The table below gives calculated electronic permittivity and volume per atom for 8 crystals that contain barium, obtained with r2SCAN as implemented in the unnamed plane-wave code.

| crystal | structure | electronic relative permittivity | volume per atom (Å³) |
|---|---|---|---|
| BaSnP2O8 | C2/m | 2.782 | 14.202 |
| BaSrHf2O6 | Imm2 | 4.213 | 14.151 |
| BaO | NiAs type | 4.178 | 20.544 |
| BaTe | rock salt | 5.306 | 44.045 |
| BaCdSO | Cmcm | 4.971 | 21.783 |
| Ba2CuAgO3 | Cm | 4.241 | 21.927 |
| BaNa2SiSe4 | I-42m | 4.491 | 28.136 |
| BaCaSO | Cmcm | 4.215 | 23.553 |

The values of volume per atom span from 14.151 Å³ (BaSrHf2O6) up to 44.045 Å³ (BaTe). In most cases, the entries with a larger volume per atom are also those with a higher electronic permittivity. The trend does not hold for BaCaSO and BaCdSO. Although BaCaSO has the larger volume per atom of the two (23.553 Å³ versus 21.783 Å³), its electronic permittivity of 4.215 is lower than that of BaCdSO (4.971). For BaSnP2O8 and BaSrHf2O6, the volume per atom is much the same, 14.202 Å³ as against 14.151 Å³. The electronic permittivity is not: 2.782 for BaSnP2O8 and 4.213 for BaSrHf2O6.